We calculate the elastic constant C13, c-axis product of resistivity and mean free path and maximum zone-centre phonon frequency without LO shift of 8 crystals that contain indium with PBEsol in VASP and collect the values in the table below. Unlike the other columns, the mean atomic mass follows directly from the formula.

| crystal | structure | mean atomic mass (u) | C13 (GPa) | c-axis product of resistivity and mean free path (×10⁻¹⁶ Ω m²) | max. phonon at Γ, no LO shift (cm⁻¹) |
|---|---|---|---|---|---|
| SrMg2ZnIn | I4mm | 63.3 | 34.64 | 12.17 | 233.78 |
| InNi2Cu | P4/mmm | 73.9 | 140.71 | 10.73 | 249.47 |
| GaInAs2 | R-3m | 83.6 | 68.82 | 8.44 | 146.43 |
| In2SbP | R-3m | 95.6 | 51.50 | 11.91 | 184.04 |
| In2Co | I4/mcm | 96.2 | 13.39 | 17.70 | 238.33 |
| In2Ir | I4/mcm | 140.6 | 74.31 | 12.93 | 203.11 |
| InAu2Pd | I-4m2 | 153.8 | 145.59 | 7.75 | 159.62 |
| InBi | P4/nmm | 161.9 | 30.64 | 35.71 | 121.04 |

Crystals with a larger c-axis product of resistivity and mean free path mostly have a lower elastic constant C13. In2Ir and In2SbP go against this tendency: In2Ir has the larger c-axis product of resistivity and mean free path (12.93 ×10⁻¹⁶ Ω m² against 11.91 ×10⁻¹⁶ Ω m²), yet its elastic constant C13 is higher (74.31 GPa against 51.50 GPa). Of all entries, InAu2Pd reaches the highest elastic constant C13 (145.59 GPa), while In2Co stays at the lowest (13.39 GPa).